Calculations with PBEsol in VASP provided the gap between filled and empty levels and maximum atomic spin moment of 7 point defects in crystals that contain gold, which are summarized in the table below.

```
crystal     crystal structure                               defect  gap between filled and empty levels (eV)  max. spin moment of an atom (μB)
Cs2AgAuCl6             I4/mmm           Se-doped, cell of 30 atoms                                     0.000                               0.5
AuPO4                    C2/c           Pt-doped, cell of 36 atoms                                     0.054                               0.5
AgAuO                    Cmme           Ni-doped, cell of 24 atoms                                     0.000                               0.7
Na3AuS2                  R-3c           Ni-doped, cell of 24 atoms                                     0.000                               0.7
LiAuO2                   C2/c                             12.5% Co                                     0.186                               1.6
Rb3Au3Sb2                R-3m           Co-doped, cell of 32 atoms                                     0.350                               1.7
CrAuS2                   R-3m  Cr-on-Au antisite, cell of 32 atoms                                     0.153                               3.8
```

When the crystals are compared pairwise, the one with the larger gap between filled and empty levels mostly has the larger maximum atomic spin moment too. Not every pair follows the rule. For Pt-doped AuPO4 the gap between filled and empty levels is 0.054 eV and for Ni-doped AgAuO it is 0.000 eV, yet the maximum atomic spin moment of Pt-doped AuPO4 (0.5 μB) is smaller than that of Ni-doped AgAuO (0.7 μB).